# Computed band gap, Young's modulus and mean nearest-neighbour distance for crystals that contain molybdenum

For 7 crystals that contain molybdenum I computed the band gap, Young's modulus and mean nearest-neighbour distance with r2SCAN+D3(BJ)-ATM. The calculations were carried out in the unnamed plane-wave code, and the table summarizes the results.

| crystal | structure | band gap (eV) | Young's modulus (GPa) | mean nearest-neighbour distance (Å) |
|---|---|---|---|---|
| MoTeSe | R3m | 0.86 | 72 | 2.599 |
| Hf3MoN4 | Cmmm | 0.00 | 426 | 2.210 |
| WMo3S8 | Cm | 1.03 | 93 | 2.402 |
| Mo4Te3Se5 | Pm | 0.90 | 73 | 2.575 |
| NbReMoS6 | Cm | 0.60 | 88 | 2.399 |
| MoSeS | P-6m2 | 0.65 | 87 | 2.465 |
| WMoSe2S2 | P-6m2 | 0.91 | 90 | 2.466 |

I observe a general tendency for the Young's modulus to be lower in crystals whose mean nearest-neighbour distance is larger, with some exceptions. This does not hold for WMo3S8 and NbReMoS6. Although WMo3S8 has the larger mean nearest-neighbour distance (2.402 Å against 2.399 Å), its Young's modulus (93 GPa) is higher than that of NbReMoS6 (88 GPa). The calculated Young's modulus is lowest for MoTeSe, with 72 GPa, and highest for Hf3MoN4, with 426 GPa. The mean Young's modulus is 80 GPa among the 4 crystals that contain selenium and 202 GPa among those that do not.